For 10 crystals of space group I4/mmm, the table gives the density of states near the Fermi level, formation energy and mean nearest-neighbour distance. These values come from calculations with r2SCAN, carried out in GPAW 26.7.0. The column for mean atomic mass is determined by the formula alone, not by the calculations.

| crystal | DOS within 0.2 eV of the Fermi level (states/eV per atom) | formation energy (eV/atom) | mean nearest-neighbour distance (Å) | mean atomic mass (u) |
|---|---|---|---|---|
| HfAl3 | 0.3 | -0.441 | 2.8151 | 64.9 |
| Sr2WO4 | 0.3 | -2.680 | 2.1336 | 60.4 |
| V7Ir | 0.9 | -0.302 | 2.5658 | 68.6 |
| Zr2TaN3 | 0.3 | -1.610 | 2.2299 | 67.6 |
| AlMo2 | 0.8 | -0.178 | 2.6778 | 73.0 |
| LuGa2Ni2 | 0.7 | -0.539 | 2.4813 | 86.4 |
| Al2Cu | 0.3 | -0.091 | 2.6176 | 39.2 |
| PtGe2 | 0.5 | 0.127 | 2.5665 | 113.4 |
| ScCu2 | 0.4 | -0.266 | 2.6636 | 57.3 |
| LaNi2Ge2 | 0.8 | -0.705 | 2.5475 | 80.3 |

The mean nearest-neighbour distance spans from 2.1336 Å for Sr2WO4 up to 2.8151 Å for HfAl3. The mean nearest-neighbour distance and the formation energy tend to move together. A larger mean nearest-neighbour distance usually comes with a higher formation energy, but not in every case. HfAl3 does not fit this tendency: its mean nearest-neighbour distance is larger than that of PtGe2 (2.8151 Å against 2.5665 Å), yet its formation energy is lower (-0.441 eV/atom against 0.127 eV/atom).